### Maximum atomic spin moment and mean nearest-neighbour distance of crystals that contain cobalt

The table below lists the maximum atomic spin moment and mean nearest-neighbour distance of 12 crystals that contain cobalt, all calculated with PBE in GPAW 26.7.0.

| crystal | structure | max. spin moment of an atom (μB) | mean nearest-neighbour distance (Å) |
|---|---|---|---|
| FeCoPd | I4mm | 2.8 | 2.497 |
| TiMnCo2 | Heusler | 3.0 | 2.531 |
| SrCoSO2 | P4/mmm | 2.0 | 2.212 |
| CoCuPt2 | Pmmm | 2.0 | 2.659 |
| MnCoNi6 | P4/mmm | 3.3 | 2.482 |
| Co2AgSn | Heusler | 0.9 | 2.672 |
| Fe5CoSe6 | P-3m1 | 2.4 | 2.493 |
| TiCo3 | Cu3Au type | 1.1 | 2.552 |
| Mn3CoNi2P3 | Amm2 | 2.6 | 2.254 |
| Fe3Co | Cmmm | 2.5 | 2.460 |
| Co2Si | antifluorite | 0.3 | 2.289 |
| MnCoSb | half-Heusler | 3.1 | 2.520 |

Knowing the mean nearest-neighbour distance of a crystal in this table tells us little about its maximum atomic spin moment. The maximum atomic spin moment spans from 0.3 μB for Co2Si up to 3.3 μB for MnCoNi6.